The surface energy, net spin moment per atom, mean nearest-neighbour distance and band gap of 6 films with (11-20) faces were calculated with PBE by means of VASP. The values are reported in the table below.

```
crystal         crystal structure   film  surface energy (J/m²)  net moment per atom (μB)  mean nearest-neighbour distance (Å)  band gap (eV)
CoAg(11-20)                  R-3m  4.1 Å                   1.17                       0.9                                 2.50           0.00
FeSb(11-20)             NiAs type  4.0 Å                   0.90                       0.9                                 2.54           0.00
CoNiPd(11-20)                P3m1  6.6 Å                   1.74                       1.0                                 2.43           0.00
FeNi2Pt(11-20)              P-6m2  7.9 Å                   1.95                       1.1                                 2.47           0.00
Mn2BiSb(11-20)              P-6m2  4.2 Å                   0.61                       1.6                                 2.68           0.00
FeNi(11-20)                  R-3m  8.8 Å                   2.19                       1.7                                 2.44           0.00
```

As a rule, though not without exceptions, the crystals with the higher surface energies are those with the smaller mean nearest-neighbour distances. An exception is provided by FeNi2Pt(11-20) and CoNiPd(11-20). The surface energy is higher for FeNi2Pt(11-20), at 1.95 J/m² compared with 1.74 J/m², yet the mean nearest-neighbour distance of FeNi2Pt(11-20) is larger, at 2.47 Å compared with 2.43 Å. The mean nearest-neighbour distance ranges from 2.43 Å for CoNiPd(11-20) to 2.68 Å for Mn2BiSb(11-20).